Computed minimum direct gaps of crystals that contain copper

We calculated minimum direct gaps for 12 crystals that contain copper. The method was G0W0@PBE. The program was VASP 6.6.1. The results are listed below. Before these calculations, all structures had been relaxed with PBEsol. Mean atomic masses were not calculated by the method. They are taken from the formula.

```
crystal,structure,minimum direct gap (eV),mean atomic mass (u)
CuAgB2H8,P3m1,3.7,16.8
NaLi2CuO2,I4mm,4.4,22.1
KNa2CuO2,I4mm,3.7,30.1
CuPN2,I-42d,2.8,30.6
GaInCu2O4,P2/m,1.8,47.0
CuCl,rock salt,2.9,49.5
Li2CuSb,F-43m,1.5,49.8
NaLiCu2Se2,P4mm,0.9,52.5
Cu2S,Pn-3m,1.7,53.1
LaCuSO,P4/nmm,2.8,62.6
LaCuSeO,P4/nmm,2.5,74.4
CuAgBr2,P-4m2,1.1,82.8
```

The minimum direct gap ranges from 0.9 eV for NaLiCu2Se2 to 4.4 eV for NaLi2CuO2. The minimum direct gaps mostly run against the mean atomic masses. A crystal with a higher mean atomic mass usually has a smaller minimum direct gap. LaCuSO and Li2CuSb are one exception to this. The mean atomic mass of LaCuSO is higher (62.6 u against 49.8 u). Its minimum direct gap is larger (2.8 eV against 1.5 eV). The 5 crystals that contain oxygen have a mean minimum direct gap of 3.0 eV. The others have a mean of 2.1 eV.